**Computed lattice parameter c and volume per atom of crystals of space group Pnnm**

This table gives the lattice parameter c and volume per atom of 9 crystals of space group Pnnm. The values come from LAK calculations run in VASP.

```
crystal  c (Å)  volume per atom (Å³)
RuP2     2.928                  15.0
ZnCl2    3.569                  21.4
FeAs2    2.901                  15.6
RuAs2    3.043                  17.5
CaCl2    4.142                  27.6
RuSb2    3.277                  22.6
OsAs2    3.082                  17.6
CdCl2    3.970                  25.5
WSb2     3.073                  23.8
```

The largest value of the lattice parameter c is 4.142 Å, for CaCl2. The smallest is 2.901 Å, for FeAs2. As a rule, a larger lattice parameter c comes with a larger volume per atom. The trend is clear but not strict. ZnCl2 and WSb2 form an exception. The lattice parameter c of ZnCl2 is 3.569 Å, against 3.073 Å for WSb2. The volume per atom of ZnCl2 is 21.4 Å³, which is smaller than the 23.8 Å³ of WSb2. In the series RuP2 2.928 Å, RuAs2 3.043 Å, RuSb2 3.277 Å, only one element changes, moving down its group. The lattice parameter c increases every time. Among the crystals, 3 contain chlorine. Their mean lattice parameter c is 3.894 Å, against 3.051 Å for the rest. OsAs2 and WSb2 have nearly the same lattice parameter c, at 3.082 Å and 3.073 Å. Their values of the volume per atom differ clearly, at 17.6 Å³ and 23.8 Å³.